The mean nearest-neighbour distance, density and formation energy shown here for 11 crystals of three elements were not measured but calculated, with LDA as implemented in the unnamed plane-wave code.

| crystal | structure | mean nearest-neighbour distance (Å) | density (g/cm³) | formation energy (eV/atom) |
|---|---|---|---|---|
| Th2ZnN3 | Immm | 2.1950 | 11.09 | −1.4690 |
| EuMg2Cu9 | P6_3/mmc | 2.5111 | 7.81 | −0.1472 |
| ZrHfO4 | Cmmm | 2.0699 | 7.50 | −3.7590 |
| Co3Ni4Si4 | P3m1 | 2.2586 | 7.37 | −0.5263 |
| Co3NiSi4 | R3 | 2.2872 | 6.94 | −0.7194 |
| MnZn6O8 | Fm-3m | 1.9961 | 6.52 | −1.6432 |
| Ba3VO5 | I4/mcm | 2.1677 | 6.17 | −2.9855 |
| MnNiS2 | Imma | 2.3310 | 5.67 | −0.4118 |
| WP2O6 | Cmce | 1.7174 | 4.71 | −2.0448 |
| Ga3AsP2 | P3m1 | 2.3473 | 4.70 | −0.3757 |
| Ge2SeS3 | R-3m | 2.4220 | 4.59 | −0.2862 |

No clear relation between the formation energy and the density was evident in this table. Among these crystals, Ge2SeS3 had the lowest density (4.59 g/cm³) and Th2ZnN3 the highest (11.09 g/cm³).